Values of minimum direct gaps calculated for crystals of three elements

We calculated the minimum direct gaps of 15 crystals of three elements with GLLB-SC in GPAW 26.7.0 and list the results below. Structural relaxation preceded these calculations and used r2SCAN+D3(BJ). The mean atomic mass is independent of the calculations, being determined by the formula.

| crystal | structure | minimum direct gap (eV) | mean atomic mass (u) |
|---|---|---|---|
| AlBN2 | Pmm2 | 4.590 | 16.5 |
| C4S3Cl4 | P-1 | 3.394 | 26.0 |
| TeH2O3 | P1 | 5.987 | 29.6 |
| MgCd2Cl6 | P-31m | 6.422 | 51.3 |
| Ga4SeS3 | Cm | 2.420 | 56.8 |
| Ga8Se5S3 | P3m1 | 2.125 | 65.6 |
| CdSnO2 | P4mm | 1.737 | 65.8 |
| SnSeS | Cm | 1.555 | 76.6 |
| Mo2Se3S | P2/m | 1.636 | 76.8 |
| Sn3Se4S2 | R3 | 1.848 | 81.8 |
| MoTeSe | C2/m | 1.529 | 100.8 |
| Ag2IBr | P6_3mc | 2.208 | 105.6 |
| SbAsI6 | R3 | 3.046 | 119.8 |
| Bi2TeSe2 | R-3m | 1.475 | 140.7 |
| AuTeI | P2_1/c | 1.484 | 150.5 |

The smallest minimum direct gap, 1.475 eV, belongs to Bi2TeSe2, and the largest, 6.422 eV, to MgCd2Cl6. Crystals with a larger minimum direct gap tend to have a lower mean atomic mass. The trend does not hold for SbAsI6 relative to CdSnO2. The minimum direct gap is larger for SbAsI6 (3.046 eV) than for CdSnO2 (1.737 eV), while the mean atomic mass is higher for SbAsI6 (119.8 u) than for CdSnO2 (65.8 u). Splitting the table into the 7 crystals that contain selenium and the rest gives a mean minimum direct gap of 1.798 eV for the first group and 3.608 eV for the second.